Here are 8 films that contain titanium with their density of states near the Fermi level and work function. None of these numbers were measured. They come from PBE calculations run in GPAW.

| crystal | crystal structure | film | DOS within 0.2 eV of the Fermi level (states/eV per atom) | work function (eV) |
|---|---|---|---|---|
| Lu2Ti3H10(110) | – | 8 Å, Lu at the surface | 0.44 | 2.8 |
| TiVSi4(010) | P2_1/m | 7.1 Å | 0.55 | 4.5 |
| Ti2AlPt2Si3(010) | – | 9 Å, Al at the surface | 0.60 | 4.5 |
| TiAgPd2(100) | Pmmn | 4.6 Å | 0.65 | 4.8 |
| TiPdSi2(100) | Pmn2_1 | 5.9 Å | 0.68 | 4.6 |
| TiSi(110) | rock salt | 9.0 Å | 0.69 | 4.5 |
| Ti3MoN2(010) | Imm2 | 8.4 Å | 0.90 | 3.6 |
| TiTa2Si6(001) | C222 | 6.6 Å | 0.98 | 4.1 |

TiAgPd2(100) has the largest work function in the table, at 4.8 eV. Lu2Ti3H10(110) has the smallest, at 2.8 eV. Knowing the density of states near the Fermi level of a crystal in this table tells you little about its work function.